## Computed density, formation energy and volume per atom of crystals of space group Cmcm

Here we look at 11 crystals of space group Cmcm. For each one the table gives density, formation energy and volume per atom, calculated with SevenNet-0+D3(BJ) using SevenNet 0.13.0.

| crystal | density (g/cm³) | formation energy (eV/atom) | volume per atom (Å³) |
|---|---|---|---|
| Ga2O3 | 6.627 | -1.73 | 9.39 |
| Li4GeO4 | 3.172 | -2.11 | 9.56 |
| LiBF4 | 2.461 | -2.94 | 10.54 |
| MgTi2O5 | 3.624 | -3.07 | 11.46 |
| NaBF4 | 2.542 | -2.95 | 11.96 |
| Y3NbO7 | 5.396 | -3.37 | 13.19 |
| AgBF4 | 3.927 | -2.25 | 13.72 |
| Li4GeS2O2 | 2.626 | -1.54 | 13.81 |
| K2SiO3 | 3.043 | -2.39 | 14.03 |
| La3NbO7 | 6.299 | -3.38 | 14.90 |
| NaPF4 | 2.350 | -2.33 | 15.30 |

The density and the volume per atom show no clear relation in this table. Density is the mean atomic mass divided by the volume per atom. With the mass in u and the volume in Å³, we multiply by 1.6605 to get g/cm³. For the density, a mean of 4.398 g/cm³ holds for the 7 crystals that contain oxygen, and a mean of 2.820 g/cm³ for the others.